Band gap and volume per atom of crystals that contain sodium

This brief collects calculated values of band gap and volume per atom for 18 crystals that contain sodium. All calculations were done with LDA in CP2K 2026.2.

| crystal | structure | band gap (eV) | volume per atom (Å³) |
|---|---|---|---|
| NaBi2 | cubic Laves | 0.00 | 32.983 |
| NaGaTeSe | R3m | 0.00 | 29.016 |
| Na2CaSe2 | Ibam | 2.01 | 28.499 |
| K3Na5S4 | P-43m | 2.37 | 25.533 |
| NaSbSe2 | R-3m | 0.53 | 24.647 |
| NaInSe2 | R-3m | 0.89 | 23.120 |
| Na2CdSnSe4 | C2/m | 0.00 | 23.081 |
| Na5BrCl4 | R-3m | 4.11 | 21.499 |
| Na3SbS4 | I-43m | 1.66 | 21.391 |
| Na3AsS4 | I-43m | 1.15 | 20.256 |
| NaMoS3 | cubic perovskite | 0.00 | 20.256 |
| Na3PS4 | I-43m | 1.92 | 19.703 |
| NaVSe2 | R-3m | 0.00 | 19.652 |
| NaTiS2 | R-3m | 0.00 | 16.937 |
| Na4SnO3 | Cc | 1.81 | 15.756 |
| NaNO2 | Imm2 | 2.30 | 12.207 |
| NaTiO2 | R-3m | 0.00 | 9.916 |
| NaCoO2 | R-3m | 0.83 | 8.890 |

There is no clear connection between the band gap and the volume per atom of these crystals. Along Na3PS4 1.92 eV, Na3AsS4 1.15 eV, Na3SbS4 1.66 eV, the band gap follows no single direction as the element moves down its group.